## Crystals that contain silicon, calculated density and volume per atom

The table lists the density and volume per atom of 14 crystals that contain silicon, calculated with PBEsol in GPAW. Mean atomic masses follow from the formulas, not from the calculations.

```
crystal,structure,mean atomic mass (u),density (g/cm³),volume per atom (Å³)
Zr2Si3GeN8,R-3m,32,5.21,10.275
MgSiN2,R3m,20,3.06,10.890
ZrHf2Si2GeN8,C2,49,6.84,11.946
PtIr3Si2Ge2,Pm,122,13.51,14.949
HfTiSi3Ge,C2,64,6.93,15.295
Li3Si2,P4/mbm,15,1.65,15.521
NiSi3P4,I-42m,33,3.20,17.314
ZrAgSiAs,P4/nmm,76,7.24,17.329
InAgSi,I4mm,84,7.43,18.692
Zr2SiPb,Pmn2_1,104,8.41,20.620
Si5Ge3,Cmm2,45,3.53,21.095
Si6Ge5Sn,P3m1,54,4.04,22.254
Si5GePb2,Cm,78,5.33,24.429
Si2Ge3Sn3,Pmm2,79,4.97,26.310
```

- The density mostly follows the mean atomic mass, being higher in crystals whose mean atomic mass is higher.
- Si2Ge3Sn3 and ZrHf2Si2GeN8 run against the tendency. Si2Ge3Sn3 has the higher mean atomic mass, 79 u against 49 u, yet the lower density, 4.97 g/cm³ against 6.84 g/cm³.
- Density is mean atomic mass over volume per atom. For Si2Ge3Sn3 the volume per atom is 26.310 Å³, for ZrHf2Si2GeN8 only 11.946 Å³, so Si2Ge3Sn3 is less dense despite its heavier atoms.
- Si5Ge3 is also an exception: its mean atomic mass is higher than that of Zr2Si3GeN8 (45 u against 32 u), yet its density, 3.53 g/cm³, is lower than the 5.21 g/cm³ of Zr2Si3GeN8.
- Compared with Zr2Si3GeN8, Si5Ge3 has heavier atoms yet a lower density. The cause is its larger volume per atom, 21.095 Å³ against 10.275 Å³.
- Of these crystals, PtIr3Si2Ge2 has the highest density, at 13.51 g/cm³, and Li3Si2 the lowest density, at 1.65 g/cm³.